**Volume per atom and density of crystals of space group C2/m**

Below are volume per atom and density of 9 crystals of space group C2/m. The values come from PBEsol calculations run in VASP.

```
crystal      volume per atom (Å³)  density (g/cm³)
W2Mo5                        15.5            13.01
MnCo3Ni2Pt2                  12.0            12.78
HfTi2Nb3N6                   10.3             8.58
Ba2LaAg5O6                   16.7             7.47
Sr2TaInO6                    13.4             7.04
NaAgO2                       13.0             5.20
ZrGeO4                       13.0             4.87
KNaGa2O4                     11.4             4.85
Ga2AsP                       21.5             4.73
```

Sorting by volume per atom gives no recognisable pattern in density. Density follows from two numbers, the mean atomic mass in u and the volume per atom in Å³. Their ratio times 1.6605 is the density in g/cm³. Mean density: 5.89 g/cm³ for the 5 crystals that contain oxygen, 9.78 g/cm³ for the rest.